We calculated the maximum zone-centre phonon frequency without LO shift, mean nearest-neighbour distance and minimum optical phonon frequency of 9 crystals that contain tellurium with WC, running the calculations in SIESTA 5.4.2. The table gathers the results. The mean atomic mass was not calculated in the usual sense. You can get it from the formula alone.

| crystal | structure | max. phonon at Γ, no LO shift (cm⁻¹) | mean nearest-neighbour distance (Å) | min. optical phonon at Γ (cm⁻¹) | mean atomic mass (u) |
|---|---|---|---|---|---|
| SnTe | R3m | 51.8 | 3.1251 | 44.5 | 123 |
| PtTe | P4_2/mmc | 225.1 | 2.6140 | 64.2 | 161 |
| ZnSiTe3 | R3c | 283.7 | 2.6997 | 47.1 | 95 |
| CdPb2Te3 | P-3m1 | 120.2 | 3.1237 | 51.0 | 152 |
| HfRuTe | half-Heusler | 207.8 | 2.7118 | 160.3 | 136 |
| Cd2HgTe3 | I-4m2 | 161.0 | 2.8022 | 22.8 | 135 |
| ZnTe | P6_422 | 217.4 | 2.6876 | 34.4 | 96 |
| Cd3Te2Se | I4/mmm | 135.9 | 2.8867 | 17.5 | 112 |
| MgZnTeSe | Pmm2 | 280.9 | 2.5763 | 49.9 | 74 |

A crystal with a higher maximum zone-centre phonon frequency without LO shift will, more often than not, have a smaller mean nearest-neighbour distance. ZnSiTe3 and PtTe run against this tendency. ZnSiTe3 has the higher maximum zone-centre phonon frequency without LO shift of the two (283.7 cm⁻¹ and 225.1 cm⁻¹), while its mean nearest-neighbour distance is larger (2.6997 Å and 2.6140 Å).